Table of outward shift of the neighbours, defect formation energy and maximum shift of a host atom for chromium vacancies

For 10 chromium vacancies, we calculated the outward shift of the neighbours, defect formation energy and maximum shift of a host atom with PBEsol in GPAW, and the results are gathered in the table below.

```
crystal     crystal structure                                             defect  mean outward shift of neighbours (Å)  defect formation energy (eV)  max. shift of a host atom (Å)
CrB2                   P6/mmm                       Cr vacancy, cell of 23 atoms                                   0.0                           0.0                           0.04
TiCrC2                   R-3m                       Cr vacancy, cell of 27 atoms                                   0.0                           5.0                           0.06
Cr2MoSi6                 C222                       Cr vacancy, cell of 35 atoms                                   0.0                           2.9                           0.08
Cr2S3                     R-3         Cr vacancy (site 2 of 3), cell of 29 atoms                                   0.0                           2.4                           0.09
CrMoC2               P6_3/mmc                       Cr vacancy, cell of 31 atoms                                   0.1                           6.0                           0.10
CrSiTe3                     –                Cr vacancy, sheet, cell of 29 atoms                                   0.1                           1.9                           0.15
CrGeTe3                     –                Cr vacancy, sheet, cell of 29 atoms                                   0.1                           1.9                           0.15
LiCrS2                   C2/m                       Cr vacancy, cell of 31 atoms                                   0.0                           3.7                           0.19
Cr3AlCl4O4                  –  Cr vacancy (6-fold site), sheet, cell of 23 atoms                                   0.1                           3.7                           0.23
CaCrF4                 I4/mcm                       Cr vacancy, cell of 23 atoms                                   0.3                           0.6                           0.93
```

The Cr vacancy in CaCrF4 has the largest maximum shift of a host atom of the table, 0.93 Å. At the other end is the Cr vacancy in CrB2, with 0.04 Å. There is a general tendency for the outward shift of the neighbours to be larger in crystals whose maximum shift of a host atom is larger. An exception appears with the Cr vacancy in LiCrS2 and the Cr vacancy in CrMoC2. The outward shift of the neighbours of the Cr vacancy in LiCrS2 is smaller (0.0 Å, against 0.1 Å for the Cr vacancy in CrMoC2), even though the Cr vacancy in LiCrS2 has the larger maximum shift of a host atom (0.19 Å, against 0.10 Å).

Here the defects carry no charge, and any atom added or removed is exchanged with its pure element.